Point defects in crystals that contain selenium and their maximum gap near the Fermi level and distance to the site's neighbours

The maximum gap near the Fermi level and distance to the site's neighbours of 13 point defects in crystals that contain selenium were computed with PBEsol in the unnamed code. The table collects the results.

| crystal | crystal structure | defect | max. gap near the Fermi level (eV) | mean distance to neighbours (Å) |
|---|---|---|---|---|
| Zn2Cd5Se6S | R3m | 6.67% Li | 0.640 | 2.482 |
| ZnCu2SiSe4 | Pmn2_1 | 12.5% Cd | 0.467 | 2.617 |
| MoSeS | – | Cl-doped, sheet, cell of 36 atoms | 1.497 | 2.480 |
| Mo4Te4SeS3 | – | Ta-doped, sheet, cell of 48 atoms | 1.062 | 2.615 |
| Ga3Te2Se | – | 8.33% Sb, sheet | 1.422 | 2.643 |
| Zn2CdHgSe2S2 | Pm | Bi-doped, cell of 32 atoms | 0.774 | 2.763 |
| Mg2SnSe3 | Immm | Bi-doped, cell of 30 atoms | 0.687 | 2.926 |
| SrGa2Te2Se2 | Cccm | Cl-doped, cell of 28 atoms | 1.024 | 2.827 |
| Al2SeS | – | As-doped, sheet, cell of 32 atoms | 1.168 | 2.405 |
| BaSc2Se4O12 | P-1 | Bi-doped, cell of 38 atoms | 3.854 | 2.051 |
| Zr3HfSe8 | – | Cl-doped, sheet, cell of 36 atoms | 0.771 | 2.804 |
| BeCd3Se2S2 | Cmm2 | Ga-doped, cell of 32 atoms | 1.026 | 2.419 |
| Pb5Te3Se2 | R-3m | In-doped, cell of 30 atoms | 0.240 | 2.998 |

At 2.998 Å, the distance to the site's neighbours of In-doped Pb5Te3Se2 is the largest in the set. The distance to the site's neighbours of Bi-doped BaSc2Se4O12 is the smallest, at 2.051 Å. The distance to the site's neighbours tends to be smaller in crystals whose maximum gap near the Fermi level is larger. The tendency does not hold for Cl-doped SrGa2Te2Se2 and Zn2Cd5Se6S with 6.67% Li. Although the maximum gap near the Fermi level of Cl-doped SrGa2Te2Se2 is larger (1.024 eV against 0.640 eV), its distance to the site's neighbours is larger (2.827 Å against 2.482 Å).